**Minimum direct gap and surface energy calculated for films that contain fluorine**

For each of 15 films that contain fluorine, the following table gives the minimum direct gap and surface energy as calculated with LDA in Quantum ESPRESSO 7.5.

\begin{tabular}{lrrrr}
\hline
crystal & crystal structure & film & minimum direct gap (eV) & surface energy (J/m²) \\
\hline
CaF2(311) & fluorite & 9.7 Å & 6.03 & 1.19 \\
CaHfO2F2(11-20) & R3m & 7.3 Å & 4.78 & 0.85 \\
MgZnF4(100) & Cmmm & 9.7 Å & 4.48 & 0.74 \\
Sr2CaF6(11-20) & P-3m1 & 5.9 Å & 5.48 & 0.74 \\
NaYF4(11-20) & R-3m & 3.8 Å & 6.52 & 0.55 \\
PbClF(100) & P4/nmm & 6.0 Å & 3.34 & 0.52 \\
LiF(001) & rock salt & 5.9 Å & 7.24 & 0.49 \\
BaCuTeF(100) & P4/nmm & 8.6 Å & 1.42 & 0.49 \\
Cs2NaScF6(110) & Fm-3m & 6.1 Å & 5.97 & 0.47 \\
RbLaF4(11-20) & R-3m & 4.2 Å & 6.06 & 0.45 \\
ZnHgF4(100) & Cmmm & 14.0 Å & 1.28 & 0.44 \\
NaF(001) & rock salt & 11.3 Å & 6.01 & 0.40 \\
PbF2(111) & fluorite & 17.0 Å & 4.16 & 0.33 \\
Cs2ZrF6(10-10) & P-3m1 & 16.1 Å & 6.84 & 0.24 \\
RbF(001) & rock salt & 10.9 Å & 5.22 & 0.23 \\
\hline
\end{tabular}

Across the table, the minimum direct gap ranges from 1.28 eV for ZnHgF4(100) to 7.24 eV for LiF(001). Within this set, the minimum direct gap does not follow the surface energy in any obvious way.